Results for point defects in crystals that contain arsenic: maximum gap near the Fermi level, change in volume per atom and distance to the site's neighbours

For 9 point defects in crystals that contain arsenic, I calculated the maximum gap near the Fermi level, change in volume per atom and distance to the site's neighbours with r2SCAN in GPAW 26.7.0, and the results are in the table below.

| crystal | crystal structure | defect | max. gap near the Fermi level (eV) | change in volume (%) | mean distance to neighbours (Å) |
|---|---|---|---|---|---|
| OsAs2 | Pnnm | Sb-doped, cell of 24 atoms | 0.75 | 1.66 | 2.5806 |
| Li4Zn4As3P | P-43m | Cu-doped, cell of 24 atoms | 1.23 | -1.26 | 2.5018 |
| Tl2SnAs2S6 | P-3 | Pb-doped, cell of 33 atoms | 1.25 | 0.96 | 2.6509 |
| AlGaIn2As4 | P3m1 | Zn-doped, cell of 32 atoms | 0.44 | -0.46 | 2.4798 |
| AlAs | zinc blende | P-doped, cell of 32 atoms | 1.79 | -0.68 | 2.3951 |
| GaAs | zinc blende | Fe-doped, cell of 32 atoms | 0.42 | -0.10 | 2.4309 |
| Al3Ga2As5 | R3m | Sn-doped, cell of 30 atoms | 1.11 | 2.41 | 2.6517 |
| PtAs2 | Pa-3 | Ir-doped, cell of 24 atoms | 0.40 | -0.35 | 2.4685 |
| AlGa3SbAs3 | Pm | Ge-doped, cell of 32 atoms | 0.23 | 1.03 | 2.5434 |

The largest change in volume per atom belongs to Sn-doped Al3Ga2As5 (2.41 %), while Cu-doped Li4Zn4As3P has the smallest (-1.26 %). Where the distance to the site's neighbours is larger, the change in volume per atom tends to be larger too. Cu-doped Li4Zn4As3P and Fe-doped GaAs go the other way. The distance to the site's neighbours is 2.5018 Å for Cu-doped Li4Zn4As3P and 2.4309 Å for Fe-doped GaAs, so larger for Cu-doped Li4Zn4As3P, but the change in volume per atom of Cu-doped Li4Zn4As3P is smaller, -1.26 % against -0.10 %.